**Effective electron mass, band gap and mean nearest-neighbour distance of crystals that contain yttrium**

The values below are calculated with PBEsol in VASP 6.6.1 and cover the effective electron mass, band gap and mean nearest-neighbour distance of 10 crystals that contain yttrium. Only the mean atomic mass derives from the formula itself, not from the calculations.

| crystal | structure | electron mass (mₑ) | band gap (eV) | mean atomic mass (u) | mean nearest-neighbour distance (Å) |
|---|---|---|---|---|---|
| YAl3P2N2 | Cm | 0.369 | 0.698 | 32.5 | 2.064 |
| YAlGa2N4 | P-42m | 0.210 | 1.466 | 38.9 | 1.973 |
| KYZr2O6 | Amm2 | 1.140 | 3.663 | 40.6 | 2.136 |
| LuYSiGeO7 | P1 | 0.449 | 4.297 | 43.3 | 1.779 |
| Y2Sc2InN5 | Immm | 0.290 | 0.488 | 45.3 | 2.292 |
| YTaO4 | I4_1/amd | 0.595 | 4.364 | 55.6 | 1.919 |
| Y2In3N5 | R-3m | 0.152 | 1.175 | 59.2 | 2.364 |
| YHf2InO7 | C2 | 0.552 | 3.426 | 61.2 | 2.000 |
| Y3BiSeSO4 | Amm2 | 0.970 | 1.972 | 65.1 | 2.403 |
| CaY2Te3Se | Pm | 0.339 | 0.324 | 97.1 | 2.953 |

In most cases, the crystal with the larger band gap has the smaller mean nearest-neighbour distance. The tendency does not hold for KYZr2O6 and YAlGa2N4. With a band gap of 3.663 eV, KYZr2O6 exceeds YAlGa2N4 (1.466 eV) in this respect, but its mean nearest-neighbour distance of 2.136 Å is larger than that of YAlGa2N4, which is 1.973 Å. Another exception involves Y3BiSeSO4 and YAl3P2N2. The band gap of Y3BiSeSO4 is larger, at 1.972 eV compared with 0.698 eV, but its mean nearest-neighbour distance of 2.403 Å is larger than the 2.064 Å of YAl3P2N2. PBEsol usually underestimates band gaps relative to measurement.